### Crystals of space group P4/mmm: Poisson's ratio, transverse speed of sound and elastic constant C12

Here are Poisson's ratio, transverse speed of sound and elastic constant C12 for 11 crystals of space group P4/mmm. Every value was calculated with EAM, using LAMMPS.

```
crystal   Poisson's ratio  transverse speed of sound (km/s)  C12 (GPa)
Al5Co               0.319                               3.1      55.45
Fe6CoNi             0.320                               2.9      63.67
Ta5Mo3              0.329                               2.4     168.78
TiAlCu2             0.339                               2.3      40.41
Co7Pd6Pt            0.352                               2.4     120.01
FePd                0.357                               2.3     105.87
FeCu                0.373                               2.0      44.53
CoNi2Pt3            0.376                               1.9     158.14
FeAuPt2             0.378                               1.9     208.68
Cu2AgAu             0.396                               1.5     101.41
NiPt2W              0.404                               1.6     214.05
```

For Cu2AgAu the transverse speed of sound is 1.5 km/s, the lowest in the set, whereas Al5Co reaches 3.1 km/s, the highest. Crystals with a higher transverse speed of sound mostly have a lower Poisson's ratio, though not in every case. Against the tendency, Co7Pd6Pt and TiAlCu2 stand the other way round in Poisson's ratio: Co7Pd6Pt has the higher transverse speed of sound (2.4 km/s vs. 2.3 km/s), but a Poisson's ratio of 0.352, which is higher than 0.339. Splitting the table, the 4 crystals that contain cobalt average 2.6 km/s in transverse speed of sound, and the others 2.0 km/s.